### Table of densities for crystals that contain gold

The table below lists the densities of 9 crystals that contain gold, calculated with PBE in GPAW 26.7.0. The mean atomic mass is included for comparison. It follows from the formula and was not calculated. The calculations say nothing about whether all of these crystals can be made. A number of them are known only in theory.

| crystal | structure | density (g/cm³) | mean atomic mass (u) |
|---|---|---|---|
| Hf4CuAu | C2/m | 13.6 | 162.4 |
| AuPd | CsCl type | 15.0 | 151.7 |
| In8NiAu | C222 | 8.0 | 117.4 |
| KAu3S2 | C2/m | 6.8 | 115.7 |
| In2Ni3Au | P-3m1 | 11.0 | 100.4 |
| Rb2InAuBr6 | Fm-3m | 4.7 | 96.2 |
| AuSn2SbS5 | P3m1 | 5.4 | 79.6 |
| AuO2 | Fd-3m | 7.4 | 76.3 |
| K2FeAuH6 | P4/mmm | 4.5 | 33.7 |

At 15.0 g/cm³, the density of AuPd is the highest listed here. The lowest value, 4.5 g/cm³, is that of K2FeAuH6. Where the mean atomic mass is higher, the density is mostly higher as well.

For Rb2InAuBr6 (mean atomic mass 96.2 u, density 4.7 g/cm³) and AuO2 (mean atomic mass 76.3 u, density 7.4 g/cm³), the tendency fails: the higher mean atomic mass belongs to Rb2InAuBr6, yet its density is lower. Each atom of Rb2InAuBr6 takes up more room than one of AuO2 (34.3 Å³ against 17.1 Å³). Because density is mean atomic mass over volume per atom, this explains why Rb2InAuBr6 is less dense despite its heavier atoms.